Here I have collected defect formation energy, maximum atomic spin moment and density of states near the Fermi level for 8 chromium vacancies. All values were calculated with PBEsol, using Quantum ESPRESSO 7.5.

| crystal | crystal structure | defect | defect formation energy (eV) | max. spin moment of an atom (μB) | DOS within 0.4 eV of the Fermi level (states/eV per atom) |
|---|---|---|---|---|---|
| MnCrB2 | Amm2 | Cr vacancy, cell of 23 atoms | 2.84 | 1.26 | 0.81 |
| Cr2GaC | P6_3/mmc | Cr vacancy, cell of 31 atoms | 1.65 | 0.55 | 0.77 |
| Cr3Ge | Pm-3n | Cr vacancy, cell of 31 atoms | 1.94 | 0.60 | 0.77 |
| CrMoN2 | P6_3/mmc | Cr vacancy, cell of 31 atoms | 0.47 | 0.83 | 0.52 |
| CrMo3N4 | P-3m1 | Cr vacancy, cell of 31 atoms | 0.33 | 0.82 | 0.43 |
| Ti3CrN4 | P4/mmm | Cr vacancy, cell of 31 atoms | 0.69 | 1.71 | 0.39 |
| CrO2 | P4_2/mnm | Cr vacancy, cell of 23 atoms | 0.37 | 1.45 | 0.38 |
| Cr3WO8 | Cmmm | Cr vacancy (site 1 of 2), cell of 23 atoms | 4.81 | 1.75 | 0.30 |

Crystals with a larger maximum atomic spin moment tend to have a lower density of states near the Fermi level, though not in every case. The tendency does not hold for the Cr vacancy in MnCrB2 and the Cr vacancy in CrMo3N4. Although the Cr vacancy in MnCrB2 has the larger maximum atomic spin moment, 1.26 μB compared with 0.82 μB, its density of states near the Fermi level of 0.81 states/eV per atom is higher than the 0.43 states/eV per atom of the Cr vacancy in CrMo3N4. The largest maximum atomic spin moment in the table belongs to the Cr vacancy in Cr3WO8 (1.75 μB), the smallest to the Cr vacancy in Cr2GaC (0.55 μB).

Here the defects carry no charge, and the energies assume that atoms are exchanged with the pure elements.